Defect formation energy and maximum gap near the Fermi level of point defects in crystals that contain hafnium: calculated values

Calculations with PBE in Quantum ESPRESSO gave the defect formation energy and maximum gap near the Fermi level shown below for 8 point defects in crystals that contain hafnium.

\begin{tabular}{lrrrr}
\hline
crystal & crystal structure & defect & defect formation energy (eV) & max. gap near the Fermi level (eV) \\
\hline
HfSnTe4 & I-4 & Sn vacancy, −1.2\% biaxial strain in the (001) plane, cell of 29 atoms & 1.222 & 0.29 \\
HfSn3O8 & Cmmm & H interstitial, cell of 25 atoms & 0.869 & 1.72 \\
Zr2HfTiO8 & I-4 & O vacancy (3-fold site), cell of 23 atoms & 5.746 & 2.33 \\
Sr2HfTiO6 & I4/m & Ti-on-Hf antisite, cell of 40 atoms & 1.143 & 2.60 \\
Ba2HfTiO6 & Amm2 & Ba vacancy, cell of 29 atoms & 8.467 & 2.90 \\
ZrHf2TiO8 & Pm & Hf interstitial, cell of 25 atoms & 2.733 & 2.90 \\
Hf4Si2GeSnO16 & P-4m2 & Hf vacancy (site 1 of 3), cell of 23 atoms & 16.024 & 2.95 \\
HfSiO4 & I-4m2 & O vacancy, +1\% biaxial strain in the (001) plane, cell of 23 atoms & 5.872 & 3.55 \\
\hline
\end{tabular}

Crystals with a larger maximum gap near the Fermi level mostly have a higher defect formation energy as well. Compare the H interstitial in HfSn3O8 and the Sn vacancy in HfSnTe4. The maximum gap near the Fermi level is 1.72 eV for the H interstitial in HfSn3O8 and 0.29 eV for the Sn vacancy in HfSnTe4, and the defect formation energy is 0.869 eV for the H interstitial in HfSn3O8 and 1.222 eV for the Sn vacancy in HfSnTe4. The crystal with the larger maximum gap near the Fermi level thus has the lower defect formation energy, against the tendency. With a maximum gap near the Fermi level of 2.90 eV for the Ba vacancy in Ba2HfTiO6 and 2.95 eV for the Hf vacancy in Hf4Si2GeSnO16, the two are almost equal in maximum gap near the Fermi level. Their defect formation energy, at 8.467 eV and 16.024 eV, is not. The defect formation energy ranges from 0.869 eV for the H interstitial in HfSn3O8 to 16.024 eV for the Hf vacancy in Hf4Si2GeSnO16. Defect energies are for neutral defects, with atoms exchanged with the pure elements.